# Point defects in crystals that contain nitrogen: maximum shift of a host atom, maximum atomic spin moment and outward shift of the neighbours

This table contains the maximum shift of a host atom, maximum atomic spin moment and outward shift of the neighbours of 7 point defects in crystals that contain nitrogen. All values were obtained from calculations with PBEsol in the unnamed code.

```
crystal	crystal structure	defect	max. shift of a host atom (Å)	max. spin moment of an atom (μB)	mean outward shift of neighbours (Å)
Si2GeN4	P1	Si vacancy (site 8 of 8), cell of 27 atoms	0.25	0.597	0.084
SiGe3Sn2N8	R3m	Ge vacancy, cell of 27 atoms	0.32	0.593	0.146
Ge2SnN4	P2_1/m	Ge vacancy (site 1 of 2), cell of 27 atoms	0.52	0.589	0.107
Al2GaInN4	Cm	Ga vacancy (site 1 of 2), cell of 31 atoms	0.32	0.527	0.184
Si3Ge3N8	C2	Ge vacancy (site 1 of 2), cell of 27 atoms	0.09	0.438	-0.001
Sc2Al2InN5	R3m	In vacancy, cell of 39 atoms	0.11	0.159	0.079
Sc2GaIn2N5	Cm	N vacancy (site 2 of 5), cell of 29 atoms	0.12	0.042	-0.003
```

Crystals with a larger maximum shift of a host atom tend to have a larger outward shift of the neighbours as well, although the relation is not strict. Compared with the Ga vacancy in Al2GaInN4, the Ge vacancy in Ge2SnN4 has the larger maximum shift of a host atom (0.52 Å against 0.32 Å) and nevertheless the smaller outward shift of the neighbours (0.107 Å against 0.184 Å), contrary to the tendency. Of the crystals in the table, the Ge vacancy in Ge2SnN4 has the largest maximum shift of a host atom (0.52 Å) and the Ge vacancy in Si3Ge3N8 the smallest (0.09 Å).